**Band gap and volume per atom across crystals that contain oxygen**

We calculate the band gap and volume per atom of 7 crystals that contain oxygen with PBEsol, running GPAW 26.7.0, and collect the results in this table. The mean atomic mass does not come from the calculations. It follows directly from the formula.

| crystal | structure | band gap (eV) | mean atomic mass (u) | volume per atom (Å³) |
|---|---|---|---|---|
| HfTiO4 | Pmc2_1 | 2.80 | 48.39 | 18.346 |
| KTaO3 | Pnma | 1.70 | 53.61 | 15.062 |
| ScAl2Ag3O6 | C2/m | 1.66 | 43.21 | 11.802 |
| RbYSeO | Pmm2 | 0.75 | 67.34 | 29.436 |
| Na2BiPO6 | R-3 | 0.69 | 38.19 | 10.681 |
| CaZrCuO4 | I4mm | 0.00 | 36.98 | 11.453 |
| AlRuBi2O6 | Fm-3m | 0.00 | 64.20 | 11.370 |

At 29.436 Å³, the volume per atom of RbYSeO is the largest in the table. Na2BiPO6 sits at the other end with 10.681 Å³. The data show a tendency for the band gap to follow the volume per atom, so crystals with a larger volume per atom mostly show a larger band gap. RbYSeO breaks the pattern relative to KTaO3. Its volume per atom is larger (29.436 Å³ against 15.062 Å³), while its band gap is smaller (0.75 eV against 1.70 eV).